# Net spin moment per atom and degree of spin polarisation near the Fermi level for crystals of space group F-43m

This table holds net spin moment per atom and degree of spin polarisation near the Fermi level of 6 crystals of space group F-43m. None of it is measured. I calculated everything with LDA in Quantum ESPRESSO. I took the mean atomic mass from the formula, not from the calculations.

```
crystal   net moment per atom (μB)  degree of spin polarisation (%)  mean atomic mass (u)
MnCoAgSn                     1.006                             34.0                 85.11
CrCdFeCo                     1.713                             43.1                 69.80
VAlFeCo                      0.210                             53.4                 48.18
CsKCrF6                      0.222                            100.0                 37.55
CsKMoF6                      0.222                            100.0                 42.44
InCoCuAu                     0.145                             27.9                108.57
```

Where the degree of spin polarisation near the Fermi level is higher, the mean atomic mass is mostly lower.